Calculated density and lattice parameter a of crystals of the CsCl type

Listed below are the calculated density and lattice parameter a of 7 crystals of the CsCl type. The calculations were done with SCAN in VASP.

| crystal | density (g/cm³) | a (Å) |
|---|---|---|
| NbW | 13.8 | 3.218 |
| ZrRh | 9.2 | 3.267 |
| ScRh | 7.5 | 3.195 |
| TlCl | 7.1 | 3.820 |
| AlAg | 7.0 | 3.168 |
| BeNi | 6.6 | 2.576 |
| AlCu | 5.9 | 2.935 |

In most cases, a higher density goes together with a larger lattice parameter a. NbW is an exception to this trend: its density is higher than that of TlCl (13.8 g/cm³ against 7.1 g/cm³), yet its lattice parameter a is smaller (3.218 Å against 3.820 Å). The largest lattice parameter a in the table belongs to TlCl, with 3.820 Å, and the smallest lattice parameter a to BeNi, with 2.576 Å.